Table of distance to the site's neighbours and maximum gap near the Fermi level for point defects in crystals that contain antimony

For 11 point defects in crystals that contain antimony I calculated the distance to the site's neighbours and maximum gap near the Fermi level with r2SCAN, running the calculations in VASP. The results are in the table that follows.

| crystal | crystal structure | defect | mean distance to neighbours (Å) | max. gap near the Fermi level (eV) |
|---|---|---|---|---|
| K2NbSbO6 | Pmm2 | Ba-doped, cell of 40 atoms | 2.82 | 0.866 |
| Al4SbP3 | Cm | Ge-doped, cell of 32 atoms | 2.47 | 0.846 |
| SnBiSbSe4 | – | Ge-doped, sheet, cell of 28 atoms | 2.90 | 0.486 |
| Sc2Ni2BiSb | R3m | Co-doped, cell of 24 atoms | 2.63 | 0.282 |
| Al3GaSb3As | R3m | 8.33% Sn | 2.63 | 0.404 |
| GaSb | zinc blende | 6.25% Cd | 2.76 | 0.330 |
| Al3InSbP3 | Pmm2 | Ge-doped, cell of 32 atoms | 2.42 | 0.706 |
| AlGa3Sb4 | P-43m | Ge-doped, cell of 32 atoms | 2.72 | 0.265 |
| AgSbO3 | Fd-3m | Au-doped, cell of 40 atoms | 2.57 | 0.531 |
| SnSb2Te4 | – | Bi-doped, sheet, cell of 28 atoms | 3.16 | 0.802 |
| AlGa2Sb3 | Pm | Sn-doped, cell of 24 atoms | 2.85 | 0.364 |

The largest distance to the site's neighbours in the table belongs to Bi-doped SnSb2Te4, at 3.16 Å, and the smallest to Ge-doped Al3InSbP3, at 2.42 Å. The maximum gap near the Fermi level and the distance to the site's neighbours do not appear to be related in any clear way here. If I take the 5 crystals that contain aluminium, their distances to the site's neighbours average 2.62 Å. For the rest of the table the average is 2.81 Å.